### Calculated band gap and formation energy of crystals of space group Amm2 that contain oxygen

We calculate the band gap and formation energy of 9 crystals of space group Amm2 that contain oxygen with PBEsol, using GPAW, and collect the results in the table below. The column with the mean atomic mass follows from the formula and does not depend on the calculations.

```
crystal,band gap (eV),mean atomic mass (u),formation energy (eV/atom)
Hf2NbGeO8,0.0,54.2,-2.7412
Hf3GeO8,2.5,61.3,-2.9598
NaLaPb2O6,0.0,67.2,-1.6032
NbAlSn2O6,1.4,45.3,-2.1752
Ca8Bi3PO2,0.9,72.2,-1.5984
TaWO5,0.0,63.5,-2.4342
Ca2TaBiO6,3.2,56.6,-2.4497
TiInBi2O6,0.0,67.7,-1.6935
ReW3O12,0.0,58.1,-2.0588
```

Sort the table by mean atomic mass, and the formation energy mostly increases along with it. Compare Hf3GeO8 and NbAlSn2O6: the mean atomic mass is 61.3 u for Hf3GeO8 and 45.3 u for NbAlSn2O6, while the formation energy is -2.9598 eV/atom and -2.1752 eV/atom. So Hf3GeO8 has the higher mean atomic mass but a lower formation energy. The formation energy is highest for Ca8Bi3PO2, at -1.5984 eV/atom, and lowest for Hf3GeO8, at -2.9598 eV/atom.

As a rule, PBEsol gives band gaps below the measured ones.